The table below lists the formation energy and net spin moment per atom of 6 crystals of space group I4_1md that contain oxygen, calculated with PBE in GPAW. The mean atomic mass needs no calculation, since it follows from the formula alone.

| crystal | formation energy (eV/atom) | net moment per atom (μB) | mean atomic mass (u) |
|---|---|---|---|
| HfVO4 | −2.80 | 0.17 | 49 |
| FeSbO4 | −1.28 | 0.50 | 40 |
| NbCrO4 | −2.38 | 0.50 | 35 |
| NbVO4 | −2.50 | 0.33 | 35 |
| TiNbO4 | −2.78 | 0.12 | 34 |
| VCrO4 | −2.11 | 0.50 | 28 |

As the net spin moment per atom becomes larger, the formation energy mostly becomes higher too, with some exceptions. HfVO4 and TiNbO4 go against this tendency. The net spin moment per atom is larger for HfVO4 (0.17 μB) than for TiNbO4 (0.12 μB), whereas the formation energy of HfVO4, −2.80 eV/atom, is lower than that of TiNbO4, −2.78 eV/atom.